**Computed maximum atomic spin moment and mean nearest-neighbour distance across crystals of space group R3**

Set: 8 crystals of space group R3. Quantities: maximum atomic spin moment and mean nearest-neighbour distance. Source: PBE calculations in VASP. The mean atomic mass was not computed in these runs. It is set by the composition.

```
crystal         max. spin moment of an atom (μB)  mean nearest-neighbour distance (Å)  mean atomic mass (u)
TaMnMoP3                                    1.01                                 2.41                 70.79
Sr3CaSc2Ru2O12                              1.95                                 2.09                 39.35
SrMnFeBiO6                                  3.81                                 2.05                 50.34
FeNi2SbO6                                   1.51                                 1.97                 39.10
GaFeSb2O6                                   3.94                                 1.95                 46.51
TiFe2RuO6                                   3.62                                 1.94                 35.66
Ti2FeCoO6                                   3.68                                 1.92                 30.65
Ti2ZnNiO6                                   1.53                                 1.92                 31.58
```

In most cases, where the mean nearest-neighbour distance is larger, the mean atomic mass is higher. Sr3CaSc2Ru2O12 goes against this. Its mean nearest-neighbour distance is larger than that of SrMnFeBiO6 (2.09 Å against 2.05 Å). Yet its mean atomic mass is lower (39.35 u against 50.34 u).